### Table of ionisation energy, electron affinity and band gap for films with (110) faces

This entry collects 10 films with (110) faces. For each one I list the ionisation energy, electron affinity and band gap, calculated in GPAW at the PBE level.

| crystal | crystal structure | film | ionisation energy (eV) | electron affinity (eV) | band gap (eV) |
|---|---|---|---|---|---|
| InAs(110) | – | 11 Å, As at the surface | 4.840 | 4.265 | 0.58 |
| NaAlAsI(110) | Fmmm | 8.8 Å | 4.380 | 3.723 | 0.66 |
| Na2HgO2(110) | I4/mmm | 7.4 Å | 4.812 | 2.904 | 1.91 |
| SrC2(110) | I4/mmm | 14.6 Å | 4.617 | 2.927 | 1.69 |
| AlN(110) | zinc blende | 7.8 Å | 5.468 | 3.201 | 2.27 |
| SnPb3Te3Se(110) | P4/mmm | 16.1 Å | 4.192 | 4.021 | 0.17 |
| Si(110) | diamond | 15.5 Å, H-capped | 4.661 | 3.763 | 0.90 |
| LiInTe2(110) | I-42d | 13.8 Å | 5.602 | 3.989 | 1.61 |
| Al2Ga3N5(110) | – | 8 Å, Al at the surface | 5.334 | 3.879 | 1.45 |
| HfTiO4(110) | I4_1/amd | 9.6 Å | 7.469 | 4.334 | 3.14 |

I see a tendency for the band gap to be larger where the ionisation energy is higher. I note InAs(110) as an exception. Against SrC2(110), it has the higher ionisation energy (4.840 eV against 4.617 eV), while its band gap is smaller (0.58 eV against 1.69 eV).

The same kind of break shows up for LiInTe2(110) and Na2HgO2(110). With 5.602 eV, LiInTe2(110) has a higher ionisation energy than Na2HgO2(110) with 4.812 eV, but LiInTe2(110) ends up with the smaller band gap, 1.61 eV versus 1.91 eV. For InAs(110) and Na2HgO2(110) the ionisation energy is almost the same (4.840 eV, 4.812 eV). The band gap is not: 0.58 eV for InAs(110), 1.91 eV for Na2HgO2(110).